### Bulk modulus, elastic constant C11 and Young's modulus in a set of crystals of two elements

Listed here are 10 crystals of two elements together with their bulk modulus, elastic constant C11 and Young's modulus. The values come from revTPSS calculations run in VASP.

| crystal | structure | bulk modulus (GPa) | C11 (GPa) | Young's modulus (GPa) |
|---|---|---|---|---|
| YAs | rock salt | 79 | 195.8 | 133 |
| RbF | rock salt | 28 | 55.4 | 35 |
| GaNi | CsCl type | 183 | 206.6 | 146 |
| Ge3As4 | P-43m | 53 | 84.3 | 76 |
| InAs | zinc blende | 54 | 74.9 | 65 |
| BeNi | CsCl type | 197 | 275.4 | 268 |
| YSb | rock salt | 62 | 159.0 | 94 |
| Si3Ge | P-4m2 | 88 | 174.7 | 145 |
| InN | rock salt | 178 | 298.2 | 262 |
| ScSb | rock salt | 70 | 171.0 | 97 |

The Young's modulus is highest for BeNi and lowest for RbF, with values of 268 GPa and 35 GPa. In most cases, a crystal whose elastic constant C11 is higher also has a higher Young's modulus. Compare YAs with Si3Ge: the elastic constant C11 is 195.8 GPa for YAs and 174.7 GPa for Si3Ge, so YAs has the higher elastic constant C11. Its Young's modulus, however, is lower, 133 GPa against 145 GPa.